The table below lists the work function and surface energy of 15 films with (10-10) faces. I calculated all values with r2SCAN+rVV10 in the unnamed code.

```
crystal             crystal structure    film  work function (eV)  surface energy (J/m²)
Cu3Ge(10-10)                 P6_3/mmc  13.6 Å                4.75                  1.380
AlNi(10-10)                      R-3m   3.9 Å                4.55                  1.972
Nb2Al3Cu(10-10)              P6_3/mmc  13.3 Å                4.26                  2.481
SnPb2Te2Se(10-10)               P-3m1   3.9 Å                4.09                  0.627
NbN(10-10)                  NiAs type   7.8 Å                3.82                  2.751
CoS(10-10)                  NiAs type   8.6 Å                5.34                  0.984
MgSc2N(10-10)                P6_3/mmc   5.5 Å                3.24                  1.495
CoRe3(10-10)                 P6_3/mmc  13.8 Å                4.85                  3.873
Y(10-10)                          hcp  18.7 Å                3.46                  1.141
Ni2Cu7(10-10)                   P-31m   3.7 Å                4.44                  2.316
Ba4CdHgSn2(10-10)                R-3m   5.2 Å                2.31                  0.651
Ca3Ag3SbAs2(10-10)              P-62m  12.5 Å                2.33                  1.129
MgGa3Ni4(10-10)                  R-3m   3.6 Å                4.00                  1.847
Ti3Al2Mo(10-10)                 P-3m1  11.6 Å                4.05                  2.632
SiGe2Pb3C6(10-10)                P31m  10.4 Å                4.92                  1.394
```

The work function and the surface energy do not appear to be related in any clear way here.